Computed elastic constant C13 and density of crystals of four elements

Below you find the elastic constant C13 and density for 9 crystals of four elements. The numbers are calculated values. We used PBEsol in the unnamed code.

```
crystal              C13 (GPa)  density (g/cm³)
Rb4VGaF12 (P-3m1)          6.0             3.72
Zn2Cd2TeS3 (R3m)          40.1             5.04
Sc3GaIn2N6 (P3m1)        122.2             5.12
AlGa3In2Sb6 (P3m1)        23.3             5.40
In4GeSb2Se (I-42m)        35.0             5.55
Sc2Ga2As3N (I4/mmm)       39.5             5.57
ZrCoBC (P4/nmm)          154.8             6.94
TiTaMoP3 (P3m1)          159.8             7.81
NbAlAgRu (I-4m2)         150.4             8.82
```

The highest elastic constant C13 belongs to TiTaMoP3 (159.8 GPa). The lowest elastic constant C13 belongs to Rb4VGaF12 (6.0 GPa). Crystals with a higher elastic constant C13 tend to have a higher density as well.

Take Zn2Cd2TeS3 and AlGa3In2Sb6. The elastic constant C13 of Zn2Cd2TeS3 is higher, 40.1 GPa against 23.3 GPa. But its density is lower, 5.04 g/cm³ against 5.40 g/cm³. The 4 crystals that contain gallium have a mean elastic constant C13 of 47.8 GPa. For the others the mean is 108.0 GPa.

Keep in mind that these calculations do not show whether every crystal here can be made. Some of them exist only on paper.